For 8 crystals of space group I-4, the mean nearest-neighbour distances were calculated in UPET with PET-MAD-S 1.6. The results are tabulated here. The mean atomic mass requires no calculation beyond the formula.

```
crystal	mean nearest-neighbour distance (Å)	mean atomic mass (u)
Cu2GePbSe4	2.50	90
Ag2GePbSe4	2.53	101
ZnBeGeSnP4	2.29	49
Ga2CuAgSe4	2.45	78
KLaZrTiO6	2.10	41
LiAlGeO4	1.80	24
TiSi5N8	1.75	21
Au2GePbSe4	2.53	124
```

In most cases, the mean nearest-neighbour distance is larger where the mean atomic mass is higher.